Below are the longitudinal speed of sound, lattice parameter a and bulk modulus of 14 crystals with the cubic perovskite structure. Every value was computed with PET-OMat-S using UPET 0.3.1.

```
crystal  longitudinal speed of sound (km/s)  a (Å)  bulk modulus (GPa)
CsPbCl3                                 3.0   5.73                  22
CsCuCl3                                 3.9   4.98                  36
CsMnF3                                  4.5   4.40                  57
BaZrO3                                  6.7   4.23                 148
BaTaO3                                  5.7   4.13                 174
MoPbO3                                  5.0   4.09                 155
KMgF3                                   6.4   4.05                  67
BaTiO3                                  7.1   4.03                 160
TaAgO3                                  6.0   4.00                 202
BaCrO3                                  6.0   3.98                 139
SrRuO3                                  6.1   3.97                 150
SrTiO3                                  7.9   3.94                 169
CaTiO3                                  9.0   3.89                 174
YCoO3                                   6.9   3.72                 170
```

Of all the entries, TaAgO3 comes out with the highest bulk modulus (202 GPa) and CsPbCl3 with the lowest bulk modulus (22 GPa). Crystals with a larger lattice parameter a mostly show a lower bulk modulus, with some exceptions. This does not hold for BaTaO3 and SrRuO3. The lattice parameter a of BaTaO3 is larger (4.13 Å against 3.97 Å), but its bulk modulus of 174 GPa is higher than the 150 GPa of SrRuO3. Averaged over the 10 entries that contain oxygen, the bulk modulus comes to 164 GPa, against 46 GPa for the remaining crystals. Replacing one element by the one below it in its group gives the series CaTiO3 174 GPa, SrTiO3 169 GPa, BaTiO3 160 GPa, and the bulk modulus drops each time. The lattice parameter a of KMgF3 and of BaTiO3 is nearly identical, at 4.05 Å and 4.03 Å, yet the bulk modulus is 67 GPa for KMgF3 and 160 GPa for BaTiO3.